For 6 crystals that contain nickel, the formation energy and maximum atomic spin moment were computed with VASP 6.6.1 using PBEsol. The values are collected in the table below.

```json
[
  {"crystal": "Ni4Pd", "structure": "R-3m", "formation energy (eV/atom)": 0.07, "max. spin moment of an atom (μB)": 0.7},
  {"crystal": "Fe4CoNi5", "structure": "P4/mmm", "formation energy (eV/atom)": -0.04, "max. spin moment of an atom (μB)": 2.5},
  {"crystal": "DyFeNi4", "structure": "P-6m2", "formation energy (eV/atom)": -0.24, "max. spin moment of an atom (μB)": 4.7},
  {"crystal": "ZrTl2NiTe4", "structure": "I-42m", "formation energy (eV/atom)": -0.27, "max. spin moment of an atom (μB)": 0.6},
  {"crystal": "YFeNiPt3", "structure": "P-6m2", "formation energy (eV/atom)": -0.53, "max. spin moment of an atom (μB)": 2.6},
  {"crystal": "NiSnO3", "structure": "R3c", "formation energy (eV/atom)": -1.32, "max. spin moment of an atom (μB)": 1.4}
]
```

In this set, knowing the formation energy of a crystal says little about its maximum atomic spin moment. The formation energy ranges from -1.32 eV/atom for NiSnO3 to 0.07 eV/atom for Ni4Pd.